The table lists the minimum optical phonon frequency, mean nearest-neighbour distance and band gap of 13 crystals of two elements, which we calculate with rVV10 in VASP.

```
crystal  structure  min. optical phonon at Γ (cm⁻¹)  mean nearest-neighbour distance (Å)  band gap (eV)
WSi2        I4/mmm                           251.91                                 2.63           0.00
CdCl2         R-3m                           129.69                                 2.68           3.02
TiSn     NiAs type                           114.67                                 2.84           0.00
IrTe2    CdI2 type                           109.58                                 2.71           0.00
CO2         rutile                            98.35                                 1.18           6.16
TiTe2    CdI2 type                            94.24                                 2.80           0.00
HfSe2    CdI2 type                            82.78                                 2.71           0.44
ZrS3        P2_1/m                            76.79                                 2.37           1.16
TiSe2     P6_3/mmc                            21.16                                 2.61           0.00
Sb2S3         Pnma                            20.56                                 2.57           1.20
InSe         P-6m2                            20.42                                 2.71           0.00
Te2C          Pa-3                            19.24                                 1.93           1.05
ZrSe2     P6_3/mmc                            18.80                                 2.75           0.00
```

Sorting by the mean nearest-neighbour distance leaves the minimum optical phonon frequency without any clear pattern. For the 4 crystals that contain selenium, the mean minimum optical phonon frequency is 35.79 cm⁻¹, while the remaining crystals average 101.67 cm⁻¹. At 251.91 cm⁻¹, the minimum optical phonon frequency of WSi2 exceeds that of every other crystal here, and at 18.80 cm⁻¹, the minimum optical phonon frequency of ZrSe2 falls below all the rest.